Reading a table of phosphorus-doped crystals that contain nitrogen: density of states near the Fermi level, distance to the site's neighbours and change in volume per atom

We begin with a table of 11 phosphorus-doped crystals that contain nitrogen, giving the density of states near the Fermi level, distance to the site's neighbours and change in volume per atom of each as calculated with PBEsol in the program VASP.

```
crystal    crystal structure                     defect  DOS within 0.4 eV of the Fermi level (states/eV per atom)  mean distance to neighbours (Å)  change in volume (%)
ZrHf3C2N2               P4mm  P-doped, cell of 32 atoms                                                       0.23                            2.417                   2.7
NbMo2CN2               P-6m2  P-doped, cell of 24 atoms                                                       0.31                            2.297                   3.5
Zr5HfN6                 Pmmm  P-doped, cell of 24 atoms                                                       0.32                            2.454                   4.3
MoN                   P6_3mc  P-doped, cell of 32 atoms                                                       0.44                            2.333                   2.9
ZrTi2CN2                I4mm  P-doped, cell of 30 atoms                                                       0.34                            2.362                   4.1
Ti2N                I4_1/amd  P-doped, cell of 30 atoms                                                       0.51                            2.251                   4.0
Zr3CN2                 P-6m2  P-doped, cell of 36 atoms                                                       0.28                            2.452                   2.1
ZrHfCN                   R3m  P-doped, cell of 32 atoms                                                       0.26                            2.436                   3.2
WMo3N4                 P-3m1  P-doped, cell of 32 atoms                                                       0.41                            2.297                   2.9
Hf8N5                  P-4m2  P-doped, cell of 26 atoms                                                       0.46                            2.387                   3.8
TaCr3CN3                P3m1  P-doped, cell of 32 atoms                                                       0.50                            2.288                   3.2
```

The density of states near the Fermi level is highest for P-doped Ti2N (0.51 states/eV per atom) and lowest for P-doped ZrHf3C2N2 (0.23 states/eV per atom). As a general tendency, where the density of states near the Fermi level is higher, the distance to the site's neighbours is smaller. Compare P-doped Hf8N5 with P-doped NbMo2CN2: P-doped Hf8N5 has the higher density of states near the Fermi level, 0.46 states/eV per atom as against 0.31 states/eV per atom, and yet its distance to the site's neighbours (2.387 Å) is larger than that of P-doped NbMo2CN2 (2.297 Å).